# Computed Debye temperature, bulk modulus, formation energy and longitudinal speed of sound: crystals that contain potassium

This page collects calculated Debye temperature, bulk modulus, formation energy and longitudinal speed of sound for 20 crystals that contain potassium. The calculations were carried out in UPET at the PET-OMat-S level.

```
crystal              structure  elastic Debye temperature (K)  bulk modulus (GPa)  formation energy (eV/atom)  longitudinal speed of sound (km/s)
KVH3          cubic perovskite                          521.2               47.56                     -0.0254                                 6.0
K3NaH4                    Pmmm                          337.7               15.46                     -0.1896                                 4.6
KCrSeS                     R3m                          333.6               48.59                     -0.8821                                 4.9
K4Na2Al2As3P                Cm                          261.4               21.67                     -0.5687                                 4.0
KLiMnS2                  I-4m2                          245.6               27.66                     -1.0633                                 4.1
KLi2Sb                 Heusler                          231.5               24.73                     -0.4940                                 3.6
K5NaMnCl8                 Immm                          222.6               16.46                     -1.9167                                 3.8
K4CuP2                    R-3m                          211.9               17.13                     -0.2919                                 3.8
K6SeS2                  I4/mmm                          207.3               16.51                     -1.0796                                 3.8
K4NiPdAs4                 C2/m                          188.1               18.68                     -0.4430                                 3.0
KPbP                      Imma                          173.7               30.15                     -0.0157                                 3.0
KMgBi                   P4/nmm                          167.5               19.02                     -0.4608                                 2.8
K4Sb3                     Cmcm                          164.7               14.14                     -0.4166                                 2.9
RbKLa2Te4                 C2/m                          164.5               23.96                     -1.5013                                 3.0
K4CdAs2                   R-3m                          163.6               13.98                     -0.4268                                 3.1
K3ZnHg2Sb3                 R32                          160.5               21.05                     -0.3477                                 2.8
K6NbSbSe8                   R3                          153.2               14.10                     -0.9883                                 2.7
Cs2KLiCl4                 P4mm                          123.1               11.20                     -2.0302                                 2.5
Cs7K5In2As6                 Pm                          108.0                9.29                     -0.3867                                 2.1
K2InTl                   F-43m                           84.5               13.30                     -0.0629                                 1.9
```

The highest formation energy in the table is found for KPbP (-0.0157 eV/atom), the lowest for Cs2KLiCl4 (-2.0302 eV/atom). The bulk modulus cannot be told from the formation energy here, since no clear relation between the two is found. A mean formation energy of -1.1958 eV/atom is found for the 3 crystals that contain lithium, compared with -0.5885 eV/atom for the rest. These results do not indicate which of the crystals can be made. Some of them have so far existed only on paper.